# Crystals that contain indium compared by Young's modulus and density

For 12 crystals that contain indium, the Young's modulus and density below were calculated with MACE-MPA-0 in MACE 0.3.16.

```
crystal                Young's modulus (GPa)  density (g/cm³)
ScAl6Ga4InN12 (P1)                     234.4            4.555
InFeH2O4 (Pm)                          168.9            5.132
Ga3In2N5 (R3m)                         163.6            6.309
AlGa6InO12 (P1)                        140.9            5.570
Y3InO (Pm-3m)                          114.2            5.885
YSc3In2P6 (C2/m)                       106.1            4.306
Al5InAs2P4 (Cm)                        101.0            3.236
Al2In2As3P (Amm2)                       72.0            4.384
Al2GaIn3Sb3As3 (Pmm2)                   58.4            4.955
Zr2InMo2Te8 (Imm2)                      56.0            6.709
Zn2Al3In (Fmm2)                         31.4            5.013
LiInS2 (R3m)                            27.1            3.672
```

The density ranges from 3.236 g/cm³ for Al5InAs2P4 to 6.709 g/cm³ for Zr2InMo2Te8. Here the density does not follow the Young's modulus in any clear pattern.